Results for copper-doped crystals: substitution energy and distance to the site's neighbours

The table lists the substitution energy and distance to the site's neighbours of 15 copper-doped crystals, as calculated with PBEsol in the unnamed plane-wave code.

\begin{tabular}{lrrrr}
\hline
crystal & crystal structure & defect & substitution energy (eV) & mean distance to neighbours (Å) \\
\hline
Nb3Au2 & I4/mmm & Cu-doped, cell of 25 atoms & 0.497 & 2.967 \\
Ag & fcc & Cu-doped, cell of 27 atoms & 0.365 & 2.824 \\
Ag3Pt & Cu3Au type & Cu-doped, cell of 32 atoms & 0.099 & 2.809 \\
CdSe & rock salt & Cu-doped, cell of 32 atoms & 1.225 & 2.661 \\
Pt4Si3Ge & Pm & Cu-doped, cell of 32 atoms & 1.237 & 2.635 \\
Co3IrSi4 & R3 & Cu-doped, cell of 32 atoms & 1.414 & 2.552 \\
MnFe3Ni2Pt2 & Pmmm & Cu-doped, cell of 32 atoms & 0.853 & 2.546 \\
Zn5CdTe5S & P3m1 & Cu-doped, cell of 48 atoms & 0.598 & 2.528 \\
ZnSnAs2 & I-42d & Cu-doped, cell of 32 atoms & 0.717 & 2.353 \\
CaF2 & fluorite & Cu-doped, cell of 24 atoms & 8.396 & 2.280 \\
ZnAg2SiS4 & Pc & Cu-doped, cell of 32 atoms & 1.437 & 2.265 \\
Mg2Pd3O8 & P6\_3mc & Cu-doped, cell of 26 atoms & 0.670 & 1.995 \\
SiC & zinc blende & Cu-doped, cell of 54 atoms & 4.952 & 1.993 \\
PbTiO3 & P4mm & Cu-doped, cell of 40 atoms & 9.799 & 1.951 \\
GeO2 & rutile & Cu-doped, cell of 24 atoms & 5.289 & 1.919 \\
\hline
\end{tabular}

The substitution energy broadly runs against the distance to the site's neighbours: where the distance to the site's neighbours is larger, the substitution energy is mostly lower. One exception concerns Cu-doped Co3IrSi4 and Cu-doped Mg2Pd3O8. The distance to the site's neighbours is larger for Cu-doped Co3IrSi4 (2.552 Å) than for Cu-doped Mg2Pd3O8 (1.995 Å), while the substitution energy of Cu-doped Co3IrSi4, at 1.414 eV, is higher than that of Cu-doped Mg2Pd3O8, at 0.670 eV. Averaged over the 3 crystals that contain oxygen, the substitution energy is 5.253 eV. For the remaining crystals the mean is 1.816 eV.